**A table of minimum direct gap, electron affinity and ionisation energy for films with (10-10) faces**

Here we summarize r2SCAN calculations in the unnamed plane-wave code of the minimum direct gap, electron affinity and ionisation energy for 14 films with (10-10) faces.

| crystal | crystal structure | film | minimum direct gap (eV) | electron affinity (eV) | ionisation energy (eV) |
|---|---|---|---|---|---|
| InN(10-10) | wurtzite | 9.2 Å | 0.47 | 4.74 | 5.206 |
| In6PN5(10-10) | P31m | 10.9 Å | 0.65 | 4.47 | 5.072 |
| Ge(10-10) | P6_3/mmc | 6.9 Å, H-capped | 1.31 | 3.38 | 4.631 |
| Ge3Sn(10-10) | P-3m1 | 3.6 Å, H-capped | 1.38 | 3.48 | 4.864 |
| Al3In3SbAs3P2(10-10) | P31m | 18.6 Å | 1.39 | 3.77 | 5.141 |
| MgZnSe2(10-10) | R-3m | 5.5 Å | 1.44 | 3.92 | 5.229 |
| GaAs(10-10) | wurtzite | 7.0 Å | 1.56 | 3.74 | 5.202 |
| SiSn(10-10) | wurtzite | 3.7 Å, H-capped | 1.70 | 3.33 | 5.030 |
| SrNiO3(10-10) | P6_3mc | 18.5 Å | 1.83 | 2.85 | 4.482 |
| In2S3(10-10) | R-3c | 7.6 Å | 1.92 | 4.71 | 6.634 |
| AlP(10-10) | wurtzite | 10.0 Å | 2.35 | 3.74 | 5.922 |
| SiC(10-10) | wurtzite | 21.4 Å, H-capped | 3.31 | 2.28 | 5.093 |
| CsCaBr3(10-10) | P6_3/mmc | 20.0 Å | 4.88 | 1.50 | 6.386 |
| HfSiO4(10-10) | P6_3mc | 5.1 Å | 5.23 | 2.70 | 7.932 |

In general, crystals with a larger electron affinity have a smaller minimum direct gap, although the relation is only approximate. One exception is In2S3(10-10), with an electron affinity of 4.71 eV and a minimum direct gap of 1.92 eV, compared with Ge(10-10), with an electron affinity of 3.38 eV and a minimum direct gap of 1.31 eV. Its electron affinity is larger, but its minimum direct gap is larger.